The density and volume per atom of crystals of space group P-6m2 that contain nitrogen

Using the unnamed code and the PBEsol method, we computed the density and volume per atom for 19 crystals of space group P-6m2 that contain nitrogen, and the table gathers them in one place. The mean atomic mass in the table is not a result of the calculations. It follows directly from the chemical formula.

```
crystal   density (g/cm³)  mean atomic mass (u)  volume per atom (Å³)
TiV2CN2              5.87                    32                 8.954
Ti3MoN4              6.42                    37                 9.554
VW3N4               14.15                    82                 9.660
TiW2N3              12.86                    76                 9.847
Ti5C2N3              5.12                    31                 9.910
Ta2VN3              12.66                    76                 9.944
W2Mo3N5             12.08                    73                 9.972
Ti2Ta3N5            11.51                    71                10.224
Nb2MoN3              8.61                    54                10.402
Ta7NbN8             14.63                    92                10.439
Nb4VC2N3             7.75                    49                10.471
TiNb2CN2             7.21                    46                10.504
Nb4WC2N3             9.66                    62                10.688
Hf3MoN4             12.99                    86                10.988
Zr3MoN4              7.87                    53                11.228
Re3N                19.67                   143                12.086
Zr2CN                7.05                    52                12.281
Sc5AlN6              3.68                    28                12.641
ScInN2               5.61                    47                13.898
```

As a rule of thumb, the density follows the mean atomic mass here. A crystal whose mean atomic mass is higher mostly has a density that is higher. One exception is ScInN2. Its mean atomic mass of 47 u is higher than the 37 u of Ti3MoN4, but its density, at 5.61 g/cm³, is lower than that of Ti3MoN4, at 6.42 g/cm³. At first it may seem odd that ScInN2 is less dense than Ti3MoN4 while having the heavier atoms. The reason is that each atom takes up more room, 13.898 Å³ compared with 9.554 Å³, and that more than offsets the extra mass. The density ranges from 3.68 g/cm³ for Sc5AlN6 up to 19.67 g/cm³ for Re3N.